Volume per atom, band gap and effective hole mass across crystals of space group P-43m

Values for volume per atom, band gap and effective hole mass of 9 crystals of space group P-43m come from PBEsol calculations run in VASP.

| crystal | volume per atom (Å³) | band gap (eV) | hole mass (mₑ) |
|---|---|---|---|
| ZrTi3Pd4Sn4 | 19.66 | 0.49 | 0.8 |
| Ti4PdPt3Ge4 | 17.20 | 0.87 | 0.7 |
| Ti4CoIr3Sb4 | 18.37 | 0.88 | 0.6 |
| Hf4PdPt3Ge4 | 18.82 | 0.91 | 0.4 |
| Zr4PdPt3Ge4 | 19.13 | 0.99 | 0.4 |
| ZrHf3Pt4Ge4 | 18.99 | 1.19 | 0.3 |
| Li4Mg4As3P | 18.98 | 1.22 | 0.3 |
| Zr3HfPt4Ge4 | 19.15 | 1.22 | 0.4 |
| Mg3CdSe4 | 26.64 | 1.93 | 0.4 |

A larger band gap usually goes with a smaller effective hole mass. Mg3CdSe4 and ZrHf3Pt4Ge4 go against this: Mg3CdSe4 has the larger band gap (1.93 eV vs 1.19 eV), yet its effective hole mass is larger (0.4 mₑ vs 0.3 mₑ). For the 3 entries that contain titanium, the band gap averages 0.75 eV. The remaining ones average 1.24 eV. Mg3CdSe4 has the largest band gap (1.93 eV), ZrTi3Pd4Sn4 the smallest (0.49 eV). The band gap shows no steady trend down the group: Ti4PdPt3Ge4 0.87 eV, Zr4PdPt3Ge4 0.99 eV, Hf4PdPt3Ge4 0.91 eV.